## Minimum direct gaps of crystals that contain nitrogen

The table gives calculated values of the minimum direct gaps for 7 crystals that contain nitrogen. The calculations were done in GPAW with PBEsol. Before these calculations, the crystal structures were relaxed with HSE06, which is another method. The mean atomic mass does not come from the calculations, since it is fixed by the chemical formula.

\begin{tabular}{lrrr}
\hline
crystal & structure & mean atomic mass (u) & minimum direct gap (eV) \\
\hline
BeGeN2 & I-42d & 27.41 & 3.293 \\
Ga3PN2 & Cmc2\_1 & 44.69 & 1.814 \\
HfGeN2O & Cc & 59.03 & 3.437 \\
Ga3AsN2 & Cmc2\_1 & 52.02 & 1.310 \\
BePbN2 & I-42d & 61.06 & 0.383 \\
BeCN2 & I-42d & 12.26 & 3.865 \\
Ga3SbN2 & Cmc2\_1 & 59.82 & 1.127 \\
\hline
\end{tabular}

Crystals with a higher mean atomic mass mostly have a smaller minimum direct gap, although this is a tendency and not a strict rule. An exception is HfGeN2O: its mean atomic mass is higher than that of Ga3PN2 (59.03 u against 44.69 u), yet its minimum direct gap is larger (3.437 eV against 1.814 eV). Although the mean atomic mass of HfGeN2O (59.03 u) is almost equal to that of Ga3SbN2 (59.82 u), the minimum direct gap differs clearly: 3.437 eV against 1.127 eV.